The following table summarizes calculated density of states near the Fermi level and maximum atomic spin moment for 8 point defects in crystals that contain silicon. The calculations employed r2SCAN as implemented in the unnamed code.

```
crystal  crystal structure                                       defect  DOS within 0.4 eV of the Fermi level (states/eV per atom)  max. spin moment of an atom (μB)
Co2Si                 Pnma                   Fe-doped, cell of 24 atoms                                                       0.64                              2.35
Fe11Si5              Pm-3m                                       20% Sb                                                       0.63                              2.87
Fe6Si                 R-3m  middle pair of Ru dopants, cell of 28 atoms                                                       0.59                              2.77
Fe5SiB2             I4/mcm                    C-doped, cell of 32 atoms                                                       0.53                              2.64
Mn5Si3            P6_3/mcm                   Sn-doped, cell of 32 atoms                                                       0.42                              3.48
CoSi2             fluorite          Co-on-Si antisite, cell of 48 atoms                                                       0.37                              1.82
MnPd5Si             P4/mmm  Pd vacancy (11-fold site), cell of 27 atoms                                                       0.34                              4.30
Rh3Si2               P-3m1                   Fe-doped, cell of 30 atoms                                                       0.24                              1.97
```

Within this table, no clear relation between the maximum atomic spin moment and the density of states near the Fermi level is apparent. Among the crystals considered, the Pd vacancy in MnPd5Si has the largest maximum atomic spin moment (4.30 μB), while the Co-on-Si antisite in CoSi2 has the smallest (1.82 μB).